Calculated with PBEsol in VASP: electron affinity, ionisation energy and band gap of 9 films that contain indium.

```
crystal,crystal structure,film,electron affinity (eV),ionisation energy (eV),band gap (eV)
GaInTe5(100),I-4,7.9 Å,4.13,5.31,1.18
Ga5InAs6(010),Cm,12.2 Å,4.13,4.92,0.79
Al2In3Sb4As(11-20),R3m,8.9 Å,4.03,4.80,0.78
GaInSb2(11-20),P3m1,11.1 Å,3.89,4.67,0.78
AlInCu2O4(10-10),P-3m1,5.3 Å,4.36,5.07,0.71
In2TlP3(11-20),P3m1,6.3 Å,4.54,5.12,0.59
InSb(10-10),–,"12 Å, Sb at the surface",3.99,4.57,0.57
Sc3InN4(010),C2/m,8.0 Å,3.38,3.81,0.43
Sc2AlIn2N5(100),–,"9 Å, Al at the surface",4.42,4.64,0.22
```

Of all entries, GaInTe5(100) shows the largest band gap (1.18 eV) and Sc2AlIn2N5(100) the smallest (0.22 eV). Mostly, the band gap is larger in crystals whose ionisation energy is higher.

The tendency does not always hold. For In2TlP3(11-20), the ionisation energy is higher than for Al2In3Sb4As(11-20) (5.12 eV against 4.80 eV), and still its band gap is smaller (0.59 eV against 0.78 eV). With ionisation energy values of 4.67 eV and 4.64 eV, GaInSb2(11-20) and Sc2AlIn2N5(100) are almost alike. In band gap they are not: 0.78 eV against 0.22 eV. Mean band gap: 0.92 eV for the 3 crystals that contain gallium, 0.55 eV for the others.